Listed below are 14 crystals that contain oxygen with their effective electron mass and minimum optical phonon frequency. All values were computed with LDA using the unnamed code.

```
crystal    structure  electron mass (mₑ)  min. optical phonon at Γ (cm⁻¹)
LaScAl2O6     P4/mmm               0.724                          -250.59
SrCaZr2O6     P4/mmm               0.482                          -170.40
SrCaSn2O6     P4/mmm               0.230                          -136.73
HfSiGe2O8       C2/m               0.384                           -41.99
ScPO4            I-4               0.680                            31.62
Ba2I2O          Ibam               0.502                            52.03
Cu2O           Pn-3m               0.969                            62.87
HfSiGe2O8       Cmm2               0.372                            70.26
MnZn6O8        Fm-3m               2.342                            75.55
ZnO         wurtzite               0.149                            90.16
Li8SnO6       P6_3cm               0.612                            96.36
CaBiAsO6        P312               0.421                           100.07
ScAlGa2O6         Cm               0.379                           107.30
ScAlGa2O6         R3               0.396                           179.49
```

Of all entries, ScAlGa2O6 (R3) has the highest minimum optical phonon frequency, at 179.49 cm⁻¹. LaScAl2O6 has the lowest, at -250.59 cm⁻¹. The effective electron mass and the minimum optical phonon frequency show no evident connection here. For the 3 entries that contain calcium, the mean minimum optical phonon frequency comes to -69.02 cm⁻¹. For the rest it is 43.01 cm⁻¹. A negative value in the frequency column marks an imaginary mode. Such a mode means that this form of the structure is not stable.